Here are 12 crystals that contain arsenic, each with its elastic constant C44 and shear modulus as calculated by GFN1-xTB. The calculations were run in tblite 0.8.0.

| crystal | structure | C44 (GPa) | shear modulus (GPa) |
|---|---|---|---|
| In3TlAs4 | P3m1 | 12.16 | 16 |
| Ga3InAs4 | P3m1 | 19.48 | 25 |
| Ga5In2As7 | R3m | 20.67 | 24 |
| Al2Ga4SbAs5 | P3m1 | 20.95 | 19 |
| AlGa4SbAs4 | R3m | 22.59 | 25 |
| Al6As3P2N | P31m | 25.50 | 31 |
| AlGa5As4P2 | R3 | 25.71 | 32 |
| Al2Ga5As6P | R3m | 26.91 | 29 |
| AlGa4As3P2 | I-4m2 | 42.07 | 33 |
| B4As2PN | R3m | 116.86 | 101 |
| B5SbAs2P2 | I-4m2 | 134.87 | 118 |
| B2AsP | P-4m2 | 155.29 | 131 |

Of all the crystals in the table, B2AsP has the highest elastic constant C44, at 155.29 GPa, and In3TlAs4 has the lowest, at 12.16 GPa. There is a general tendency in the table for a higher shear modulus to go along with a higher elastic constant C44.

Compare Ga3InAs4 and Al2Ga4SbAs5: the shear modulus is higher for Ga3InAs4 (25 GPa, against 19 GPa), while the elastic constant C44 is lower (19.48 GPa, against 20.95 GPa). If we separate the 3 crystals that contain boron from the rest, the mean elastic constant C44 comes to 135.67 GPa for that group and 24.00 GPa for the others.